Table of lattice parameter b, mean nearest-neighbour distance and formation energy for crystals of space group P2_1/m that contain germanium

Calculations with r2SCAN+rVV10 in the unnamed plane-wave code were carried out for 6 crystals of space group P2_1/m that contain germanium, and the resulting lattice parameter b, mean nearest-neighbour distance and formation energy are collected in the table. Unlike the other columns, the mean atomic mass is taken from the formula rather than from the calculations.

| crystal | b (Å) | mean nearest-neighbour distance (Å) | formation energy (eV/atom) | mean atomic mass (u) |
|---|---|---|---|---|
| Ge2TeS | 3.9236 | 2.51 | −0.13 | 76.2 |
| Ge2SeS | 3.7099 | 2.46 | −0.27 | 64.1 |
| Ni2SiGe | 3.3999 | 2.29 | −0.38 | 54.5 |
| NiPdSiGe | 3.4281 | 2.36 | −0.42 | 66.5 |
| NiPtSiGe | 3.5314 | 2.36 | −0.49 | 88.6 |
| Pt2SiGe | 3.6369 | 2.43 | −0.58 | 122.7 |

Where a crystal has a larger mean nearest-neighbour distance than another, its lattice parameter b is in most cases larger as well.